Listed here are 13 crystals that contain bromine with their band gap and formation energy. These are calculated values, obtained with r2SCAN in GPAW 26.7.0, not measurements. Unlike the other columns, the mean atomic mass was not calculated but simply taken from the formula.

```
crystal       structure  mean atomic mass (u)  band gap (eV)  formation energy (eV/atom)
Cu2SbBr            R-3m                    82          0.000                       −0.06
ScP2S4Br         P4/mmm                    39          0.000                       −0.54
Tl2SeBr6          Fm-3m                   107          1.858                       −0.68
Cs2HgPbBr6       P4/mmm                   115          0.153                       −1.45
SrHBr            P4/nmm                    56          4.279                       −1.68
Cs2TiI3Br3          R3m                   104          1.182                       −1.69
Na3LiBr4          Pm-3m                    49          5.105                       −1.87
Cs3ZnBr5         I4/mcm                    96          4.383                       −1.88
RbBr          rock salt                    83          4.891                       −2.09
CsBr          rock salt                   106          4.898                       −2.12
Cs3Mg3Br5Cl4        P-1                    68          4.960                       −2.13
Cs3ScBr6          Fm-3m                    92          3.807                       −2.14
CsYBr2Cl2           R3m                    75          4.529                       −2.32
```

A similar formation energy does not guarantee a similar band gap. For SrHBr and Cs2TiI3Br3 the formation energy is −1.68 eV/atom and −1.69 eV/atom, while the band gap is 4.279 eV and 1.182 eV. Broadly, the band gap moves against the formation energy: a higher formation energy mostly goes with a smaller band gap. Na3LiBr4 and Cs3ScBr6 show an exception. The formation energy is higher for Na3LiBr4 (−1.87 eV/atom, against −2.14 eV/atom for Cs3ScBr6), yet the band gap of Na3LiBr4 is larger: 5.105 eV against 3.807 eV.

Whether all of these crystals can be prepared is not something these calculations can answer. Some are known only from calculations.